The table holds calculated mean nearest-neighbour distance and surface energy for 6 films that contain platinum. The method was PET-OMat-S, and the program was UPET 0.3.1.

| crystal | crystal structure | film | mean nearest-neighbour distance (Å) | surface energy (J/m²) |
|---|---|---|---|---|
| NiPtSi2(010) | Pmn2_1 | 10.8 Å | 2.3416 | 1.59 |
| NiPtGe2(010) | P2_1/m | 3.6 Å | 2.4166 | 0.82 |
| Al6Ni2CuPt(11-20) | P3m1 | 6.1 Å | 2.4442 | 1.40 |
| Fe3Pt(311) | Cu3Au type | 5.5 Å | 2.5451 | 2.22 |
| Cu2Pt(001) | I4/mmm | 14.7 Å | 2.5668 | 1.64 |
| NiPt(11-20) | R-3m | 9.3 Å | 2.6059 | 2.23 |

The mean nearest-neighbour distance and the surface energy mostly rise together. A crystal with a larger mean nearest-neighbour distance usually has a higher surface energy. The trend fails for NiPtGe2(010) and NiPtSi2(010). Their mean nearest-neighbour distance values are 2.4166 Å and 2.3416 Å. Their surface energy values are 0.82 J/m² and 1.59 J/m². The surface energy of NiPtGe2(010) is lower, although its mean nearest-neighbour distance is larger. The surface energy ranges from 0.82 J/m² for NiPtGe2(010) to 2.23 J/m² for NiPt(11-20).